## Calculated elastic constant C11, mean nearest-neighbour distance and formation energy of crystals that contain tin

The table lists the elastic constant C11, mean nearest-neighbour distance and formation energy of 7 crystals that contain tin, as calculated with PET-OMat-S in UPET.

```
crystal	C11 (GPa)	mean nearest-neighbour distance (Å)	formation energy (eV/atom)
MoSnPbC (P3m1)	82.1	2.26	0.884
Ge4SnC3 (P3m1)	166.6	1.99	0.651
Si4Ge2SnC3 (I-4m2)	176.3	2.08	0.376
Ni3Cu3Sn2 (R-3m)	218.6	2.58	-0.064
Ni2AuSn (Heusler)	149.0	2.68	-0.119
SnPb2Te2Se (P-3m1)	66.7	3.17	-0.422
Sr4Sn3 (I-43d)	62.5	3.41	-0.513
```

In most cases, the crystals with a larger mean nearest-neighbour distance are those with a lower formation energy. An exception is found in MoSnPbC and Ge4SnC3: although the mean nearest-neighbour distance of MoSnPbC is larger (2.26 Å against 1.99 Å), its formation energy is higher than that of Ge4SnC3 (0.884 eV/atom against 0.651 eV/atom). For the 3 crystals that contain carbon, the formation energy averages 0.637 eV/atom. The other crystals average -0.279 eV/atom. Of all crystals listed, MoSnPbC has the highest formation energy (0.884 eV/atom), while Sr4Sn3 has the lowest (-0.513 eV/atom).